## Computed densities of states near the Fermi level for crystals of space group R-3m

For 13 crystals of space group R-3m, the table gives the densities of states near the Fermi level as calculated with LAK in VASP 6.6.1. The crystal structures had been relaxed beforehand with r2SCAN. The mean atomic mass comes from the formula, not from the calculations.

```
crystal   mean atomic mass (u)  DOS within 0.2 eV of the Fermi level (states/eV per atom)
SiSn                     73.40                                                      0.152
Ge2C3                    36.26                                                      0.174
ScZrN2                   41.05                                                      0.240
NaSn2As2                 82.05                                                      0.273
LiMoC2                   31.73                                                      0.316
ScInGeO                  62.10                                                      0.331
TaNbC2                   74.47                                                      0.339
Ta2Nb3N5                 71.07                                                      0.435
ScVN2                    30.98                                                      0.454
In2TeS                   97.32                                                      0.493
GaInBi2                 150.63                                                      0.564
V2N                      38.63                                                      0.715
HfNbO4                   55.90                                                      0.986
```

- The density of states near the Fermi level of HfNbO4, 0.986 states/eV per atom, is the highest in the table, and that of SiSn, 0.152 states/eV per atom, is the lowest.
- The values of density of states near the Fermi level and mean atomic mass in the table appear unrelated.
- The 3 crystals that contain niobium have a mean density of states near the Fermi level of 0.587 states/eV per atom, the others one of 0.371 states/eV per atom.